Using GPAW at the LDA level, we obtain the minimum direct gaps of 9 crystals that contain tellurium, listed in the table. A relaxation with r2SCAN+D3(BJ) precedes these calculations and fixes the structures. The column for the mean atomic mass follows from each formula and needs no calculation.

\begin{tabular}{lrrr}
\hline
crystal & structure & mean atomic mass (u) & minimum direct gap (eV) \\
\hline
W4Te3Se5 & Cm & 126.08 & 1.06 \\
Bi2TeS2 & I4\_1md & 121.94 & 1.16 \\
Sb6Te4Se4S & Cm & 105.93 & 0.27 \\
Te2C & Cmce & 89.07 & 1.01 \\
Sb2TeS2 & I4\_1md & 87.05 & 1.38 \\
Mo2TeSeS2 & P3m1 & 77.10 & 1.18 \\
As2TeS2 & I4\_1md & 68.31 & 1.39 \\
TeH2O3 & P1 & 29.60 & 3.71 \\
TeH2O4 & P2\_12\_12\_1 & 27.66 & 1.75 \\
\hline
\end{tabular}

The mean atomic mass and the minimum direct gap tend to run in opposite directions: where the mean atomic mass is higher, the minimum direct gap is usually smaller. W4Te3Se5 departs from this tendency. Its mean atomic mass is higher than that of Sb6Te4Se4S (126.08 u against 105.93 u), but its minimum direct gap is larger (1.06 eV against 0.27 eV). The largest value of the minimum direct gap belongs to TeH2O3 (3.71 eV) and the smallest to Sb6Te4Se4S (0.27 eV).